The table below lists the density, band gap and volume per atom of 9 crystals that contain selenium, calculated with PBE+D4 in CP2K 2026.2.

| crystal | density (g/cm³) | band gap (eV) | volume per atom (Å³) |
|---|---|---|---|
| AuSe3 (P4/mmm) | 8.355 | 0.0 | 21.6 |
| Cd5Te4Se (R3m) | 5.674 | 0.4 | 33.7 |
| Cd6Se5S (P3m1) | 5.357 | 0.6 | 28.5 |
| Cd4Se3S (P-43m) | 5.305 | 0.6 | 28.1 |
| Ga2TeSe (P-3m1) | 5.303 | 0.3 | 27.1 |
| GaSe (P6_3mc) | 5.054 | 0.8 | 24.4 |
| SeS2 (C2) | 3.425 | 1.2 | 23.1 |
| Mg2SeS (P-4m2) | 2.683 | 2.6 | 24.7 |
| Li3PSeS3 (Cm) | 2.381 | 2.4 | 19.8 |

The largest band gap in the set belongs to Mg2SeS (2.6 eV), and the smallest belongs to AuSe3 (0.0 eV). There is a broad tendency for the band gap to move opposite to the density, so that a higher density mostly comes with a smaller band gap.

Not every pair follows it, however. For Cd6Se5S the density is 5.357 g/cm³ and for Ga2TeSe it is 5.303 g/cm³, so Cd6Se5S has the higher density, but its band gap of 0.6 eV is larger than the 0.3 eV found for Ga2TeSe. The 5 crystals that contain sulfur have a mean band gap of 1.5 eV, while the remaining ones average 0.4 eV.